For 9 point defects in crystals that contain carbon we computed the density of states near the Fermi level and defect formation energy at the PBE level in GPAW 26.7.0. The results are given in the following table.

```
crystal    crystal structure                                             defect  DOS within 0.4 eV of the Fermi level (states/eV per atom)  defect formation energy (eV)
Zr3NbC4                 R-3m                Zr-on-Nb antisite, cell of 32 atoms                                                      0.224                        -0.642
Hf3CN2                 P-3m1         Hf vacancy (next to 6 N), cell of 23 atoms                                                      0.168                         2.539
SiGe4C5                   Cm   Si-on-C antisite (site 1 of 5), cell of 30 atoms                                                      0.043                         0.435
Ti8C5                   R-3m                   H interstitial, cell of 27 atoms                                                      0.478                        -0.912
Ta2Mo2CN3               P3m1  Mo-on-Ta antisite (next to 6 N), cell of 32 atoms                                                      0.321                         0.970
TaNbC2                  R-3m                        C vacancy, cell of 27 atoms                                                      0.366                         0.300
Ta2NbC3               I4/mmm                Nb-on-Ta antisite, cell of 30 atoms                                                      0.317                         0.037
TaNbC                   P3m1                       Ta vacancy, cell of 26 atoms                                                      0.475                         4.961
SiGe2C                  P3m1                 Ge-on-C antisite, cell of 36 atoms                                                      0.144                        -1.598
```

For this set of crystals, knowing the defect formation energy tells us little about the density of states near the Fermi level.

For the defects, we take the neutral charge state and measure energies against the pure elements as the source and sink of atoms.